Listed below are the c/a ratio and volume per atom of 7 crystals that contain tin. All values were calculated at the PBE+D3(BJ) level, with the unnamed code used throughout.

| crystal | structure | c/a | volume per atom (Å³) |
|---|---|---|---|
| SnO | litharge | 1.24 | 17.5 |
| SnO | P4/nmm | 1.24 | 17.5 |
| SnS2 | 2H-MoS2 type | 3.31 | 22.1 |
| SnS2 | CdI2 type | 1.58 | 22.6 |
| SnSe2 | 2H-MoS2 type | 3.00 | 24.4 |
| SnSe2 | CdI2 type | 1.56 | 25.6 |
| SnSb2Te4 | R-3m | 9.42 | 31.4 |

The c/a ratio and the volume per atom are found to rise together in most cases. Not every pair fits. For SnS2 (2H-MoS2 type) the c/a ratio is 3.31 and the volume per atom is 22.1 Å³. For SnSe2 (CdI2 type) they are 1.56 and 25.6 Å³. The volume per atom of SnS2 (2H-MoS2 type) is smaller, although its c/a ratio is larger.